# Gap between filled and empty levels, change in volume per atom and distance to the site's neighbours of sodium-doped crystals that contain oxygen

PBEsol calculations in VASP 6.6.1 give the gap between filled and empty levels, change in volume per atom and distance to the site's neighbours of the 16 sodium-doped crystals that contain oxygen listed here.

```
crystal,crystal structure,defect,gap between filled and empty levels (eV),change in volume (%),mean distance to neighbours (Å)
K3SbO4,P2/c,"Na-doped, cell of 32 atoms",2.0,-2.09,2.5734
Ba2TiMnO6,Fm-3m,"Na-doped, cell of 40 atoms",0.0,-0.82,2.7538
LiAlO2,P4_12_12,"Na-doped, cell of 32 atoms",4.4,2.80,2.1971
CaTiSiO5,C2/c,"Na-doped, cell of 32 atoms",0.2,1.22,2.5275
ZrO2,P4_2/nmc,"Na-doped, cell of 24 atoms",0.0,2.21,2.3675
Ba2TaGaO6,Fm-3m,"Na-doped, cell of 40 atoms",0.0,-0.80,2.8405
BaO2,I4/mmm,"Na-doped, cell of 24 atoms",0.0,-0.93,2.7069
Ba2ZrHfO6,P4/mmm,"Na-doped, cell of 30 atoms",0.0,-0.50,2.9855
KBrO4,I4_1/a,"Na-doped, cell of 24 atoms",3.0,-3.50,2.7450
MgFe2SnO6,R3,"Na-doped, cell of 40 atoms",0.0,0.38,2.2647
Li2O,antifluorite,"Na-doped, cell of 24 atoms",4.8,5.56,2.1277
KBrO3,R3m,"Na-doped, cell of 35 atoms",3.5,-0.77,2.8698
KLaTi2O6,Pmm2,"Na-doped, cell of 40 atoms",1.9,-0.72,2.8108
MgAlInO4,R3m,"Na-doped, cell of 28 atoms",0.0,2.24,2.1456
LiNbO2,P6_3/mmc,"Na-doped, cell of 32 atoms",1.7,2.23,2.2015
LiHf2BiO6,R3,"Na-doped, cell of 40 atoms",3.1,1.04,2.4655
```

The distance to the site's neighbours hardly differs between Na-doped LiAlO2 (2.1971 Å) and Na-doped LiNbO2 (2.2015 Å), while the gap between filled and empty levels does (4.4 eV against 1.7 eV). The gap between filled and empty levels does not follow the distance to the site's neighbours in any clear way here. For the 4 crystals that contain lithium, the mean gap between filled and empty levels is 3.5 eV. For the rest it is 0.9 eV.